Calculated volume per atom and density of crystals that contain selenium

Calculations with r2SCAN+D3(BJ), run in the unnamed plane-wave code, provide the volume per atom and density of the 7 crystals that contain selenium below. The mean atomic mass listed here derives from the formula and needs no calculation.

\begin{tabular}{lrrrr}
\hline
crystal & structure & volume per atom (Å³) & density (g/cm³) & mean atomic mass (u) \\
\hline
PtSe2 & CdI2 type & 21.0 & 9.31 & 117.67 \\
SnSe & Pnma & 27.2 & 6.02 & 98.84 \\
WSe2 & P6\_3/mmc & 20.3 & 9.34 & 113.93 \\
MoSe2 & P6\_3/mmc & 20.5 & 6.87 & 84.63 \\
InSe & R3m & 29.6 & 5.44 & 96.90 \\
SnSe2 & CdI2 type & 26.3 & 5.82 & 92.22 \\
InSe & rock salt & 24.8 & 6.50 & 96.90 \\
\hline
\end{tabular}

A higher density generally goes along with a smaller volume per atom in this table, although the trend is not strict. PtSe2 runs against this trend. Its density is higher than that of MoSe2 (9.31 g/cm³ against 6.87 g/cm³), yet its volume per atom is larger (21.0 Å³ against 20.5 Å³). Heavier atoms make PtSe2 denser than MoSe2: the mean atomic mass is 117.67 u for PtSe2 and 84.63 u for MoSe2, which more than offsets the larger volume per atom of PtSe2. At 29.6 Å³, the volume per atom of InSe (R3m) is the largest in the table. The smallest volume per atom belongs to WSe2, with 20.3 Å³.